**Computed mean nearest-neighbour distance and band gap of crystals of three elements**

We calculated mean nearest-neighbour distance and band gap for 10 crystals of three elements with r2SCAN in the unnamed code, and the results are collected in the table below.

| crystal | structure | mean nearest-neighbour distance (Å) | band gap (eV) |
|---|---|---|---|
| SiGeO4 | P-3m1 | 1.646 | 4.74 |
| FeCo8Ni3 | P-31m | 2.474 | 0.00 |
| Nb6PbS16 | Amm2 | 2.379 | 0.00 |
| MgZn7O8 | Amm2 | 1.967 | 1.40 |
| Fe2CoNi2 | I4mm | 2.417 | 0.00 |
| Zn3SnO4 | P4/mmm | 2.075 | 0.00 |
| TiZnNi2 | Heusler | 2.517 | 0.00 |
| Sc4AlN5 | I4/m | 2.159 | 0.68 |
| LiTiO2 | R3m | 2.055 | 0.00 |
| Hg2TeSe | R3m | 2.719 | 0.00 |

In most cases a larger band gap goes along with a smaller mean nearest-neighbour distance. Sc4AlN5 and LiTiO2 are a case where it does not hold. Sc4AlN5 has 0.68 eV for band gap and LiTiO2 has 0.00 eV, yet the mean nearest-neighbour distance of Sc4AlN5 is larger, at 2.159 Å against 2.055 Å.